This entry collects distance to the site's neighbours, change in volume per atom and substitution energy for 9 hafnium-doped crystals. None of the values is measured: I calculated all of them in MACE with MACE-MPA-0.

| crystal | crystal structure | defect | mean distance to neighbours (Å) | change in volume (%) | substitution energy (eV) |
|---|---|---|---|---|---|
| LaAgPb5 | P4/mmm | Hf-doped, cell of 28 atoms | 3.4322 | -1.506 | 2.77 |
| Y3TaO7 | Cmcm | Hf-doped, cell of 44 atoms | 2.3642 | -1.274 | 1.43 |
| Ta5W4Mo | P4/mmm | Hf-doped, cell of 40 atoms | 2.8408 | 0.483 | 0.56 |
| Ti4NbRu5 | P4/m | Hf-doped, cell of 30 atoms | 2.7230 | 1.127 | 0.14 |
| Ti3SeS2 | Cm | Hf-doped, cell of 36 atoms | 2.5749 | 0.973 | 0.11 |
| TiN | rock salt | Hf-doped, cell of 32 atoms | 2.1670 | 1.779 | 0.06 |
| ScTaO4 | P2/c | Hf-doped, cell of 24 atoms | 2.1018 | -0.097 | 0.01 |
| LuTaO4 | P2/c | Hf-doped, cell of 24 atoms | 2.1033 | 1.639 | -0.01 |
| Cu2ZnSnSe4 | I-42m | Hf-doped, cell of 40 atoms | 2.5556 | -0.284 | -1.80 |

I see a general tendency for the substitution energy to be higher in crystals whose distance to the site's neighbours is larger. Compare Hf-doped Ti4NbRu5 and Hf-doped Y3TaO7. Although the distance to the site's neighbours of Hf-doped Ti4NbRu5 (2.7230 Å) is larger than that of Hf-doped Y3TaO7 (2.3642 Å), the substitution energy of Hf-doped Ti4NbRu5 (0.14 eV) is lower than that of Hf-doped Y3TaO7 (1.43 eV). I also find the tendency broken by Hf-doped Cu2ZnSnSe4 and Hf-doped TiN. The distance to the site's neighbours of Hf-doped Cu2ZnSnSe4 is larger, 2.5556 Å compared with 2.1670 Å for Hf-doped TiN, but its substitution energy is lower, at -1.80 eV against 0.06 eV. Of the crystals listed, Hf-doped LaAgPb5 has the highest substitution energy, 2.77 eV, and Hf-doped Cu2ZnSnSe4 the lowest, -1.80 eV. A near match in distance to the site's neighbours (2.5749 Å for Hf-doped Ti3SeS2, 2.5556 Å for Hf-doped Cu2ZnSnSe4) does not bring a match in substitution energy, which is 0.11 eV and -1.80 eV respectively. I treat the defects as neutral and take their energies for atoms exchanged with the pure elements.